Volume per atom and density of crystals that contain sodium

The table lists the volume per atom and density of 13 crystals that contain sodium, calculated with PBE in VASP. The mean atomic mass is not a calculated result. It follows directly from the chemical formula.

| crystal | structure | volume per atom (Å³) | density (g/cm³) | mean atomic mass (u) |
|---|---|---|---|---|
| NaOs | Pmmn | 22.24 | 7.96 | 107 |
| NaAu | P6/mmm | 29.58 | 6.17 | 110 |
| Na2Zn2Sn | I4/mmm | 24.28 | 4.04 | 59 |
| NaAs3H4 | R-3m | 14.12 | 3.70 | 31 |
| Na3TlCl4 | C2 | 26.81 | 3.21 | 52 |
| NaS6 | Fm-3m | 18.06 | 2.83 | 31 |
| NaB5 | P6/mmm | 7.89 | 2.70 | 13 |
| Na2I | P6/mmm | 36.25 | 2.64 | 58 |
| NaB3 | Cu3Au type | 8.98 | 2.56 | 14 |
| Na4TeC | P4/mmm | 26.47 | 2.42 | 39 |
| NaLiCl2 | R-3m | 19.94 | 2.10 | 25 |
| NaYCl6 | Fm-3m | 39.17 | 1.72 | 41 |
| KNaHCl | Pmmn | 24.16 | 1.69 | 25 |

The volume per atom is largest for NaYCl6 (39.17 Å³) and smallest for NaB5 (7.89 Å³). As a rule, a larger volume per atom goes with a higher mean atomic mass, though not in every case. NaYCl6 and NaOs run against this tendency. Although the volume per atom of NaYCl6 is larger, 39.17 Å³ as against 22.24 Å³, its mean atomic mass (41 u) is lower than that of NaOs (107 u).